## The density of states near the Fermi level and maximum atomic spin moment of manganese-doped crystals

The calculations cover 7 manganese-doped crystals. They were run with r2SCAN in the unnamed plane-wave code. The table collects the resulting density of states near the Fermi level and maximum atomic spin moment. Before these calculations, all structures had been relaxed with PBEsol.

```
crystal,crystal structure,defect,DOS within 0.4 eV of the Fermi level (states/eV per atom),max. spin moment of an atom (μB)
FeCoNi,I4mm,"Mn-doped, cell of 27 atoms",0.691,3.30
FeGe,P2_13,"Mn-doped, cell of 32 atoms",0.680,2.70
CoB,Pnma,"Mn-doped, cell of 32 atoms",0.357,1.73
Co,hcp,"Mn-doped, cell of 36 atoms",0.810,3.12
CrWSi4,C2/m,"Mn-doped, cell of 36 atoms",0.135,1.15
Ge3Sn,P3m1,"Mn-doped, cell of 36 atoms",0.115,3.56
Ni4Si3Ge,Pm,"Mn-doped, cell of 32 atoms",0.285,1.41
```

The density of states near the Fermi level does not follow the maximum atomic spin moment in any clear way. Neither rises nor falls with the other. The 3 crystals that contain cobalt have a mean density of states near the Fermi level of 0.619 states/eV per atom. The others have a mean of 0.304 states/eV per atom.